### Calculated mean nearest-neighbour distance and density of crystals that contain selenium

This table covers 8 crystals that contain selenium. For each, it gives the mean nearest-neighbour distance and density. We calculated them with LDA in CP2K 2026.2.

\begin{tabular}{lrrr}
\hline
crystal & structure & mean nearest-neighbour distance (Å) & density (g/cm³) \\
\hline
Mg4Te2SeS & Pmm2 & 2.575 & 3.40 \\
Cs2CdSeSO6 & R3m & 1.958 & 5.12 \\
In4TeSeS2 & R3m & 2.619 & 5.43 \\
Zn2Cd2TeSe2S & R3m & 2.470 & 5.55 \\
GeSe & I4/mmm & 2.750 & 6.01 \\
In2Se3 & R-3m & 2.695 & 6.45 \\
Bi2TeSe2 & R-3m & 2.935 & 8.04 \\
HgPbSeS & P4/mmm & 2.838 & 9.21 \\
\hline
\end{tabular}

In this table, the density of HgPbSeS is the highest, at 9.21 g/cm³. That of Mg4Te2SeS is the lowest, at 3.40 g/cm³. In most cases, a higher density comes with a larger mean nearest-neighbour distance. Cs2CdSeSO6 and Mg4Te2SeS break the pattern. The density is 5.12 g/cm³ for Cs2CdSeSO6 and 3.40 g/cm³ for Mg4Te2SeS. The mean nearest-neighbour distance is 1.958 Å for Cs2CdSeSO6 and 2.575 Å for Mg4Te2SeS, so that of Cs2CdSeSO6 is smaller.